## Calculated densities of states near the Fermi level of crystals of space group I4/m that contain nitrogen

The table below lists the densities of states near the Fermi level of 6 crystals of space group I4/m that contain nitrogen, as calculated with r2SCAN in GPAW. The mean atomic mass listed for each crystal is fixed by its formula rather than computed.

| crystal | mean atomic mass (u) | DOS within 0.2 eV of the Fermi level (states/eV per atom) |
|---|---|---|
| Ti5CN4 | 30.7 | 0.387 |
| Ti4NbN5 | 35.4 | 0.363 |
| Zr5CN4 | 52.4 | 0.288 |
| Y4HfN5 | 60.4 | 0.136 |
| Hf4CrN5 | 83.6 | 0.317 |
| Hf5CN4 | 96.0 | 0.260 |

When the crystals are compared in pairs, the one with the higher density of states near the Fermi level usually has the lower mean atomic mass. A counterexample is Hf4CrN5, whose density of states near the Fermi level (0.317 states/eV per atom) is higher than that of Zr5CN4 (0.288 states/eV per atom) but whose mean atomic mass (83.6 u) is higher than the value for Zr5CN4 (52.4 u). The mean density of states near the Fermi level is 0.238 states/eV per atom among the 3 crystals that contain hafnium and 0.346 states/eV per atom among those that do not.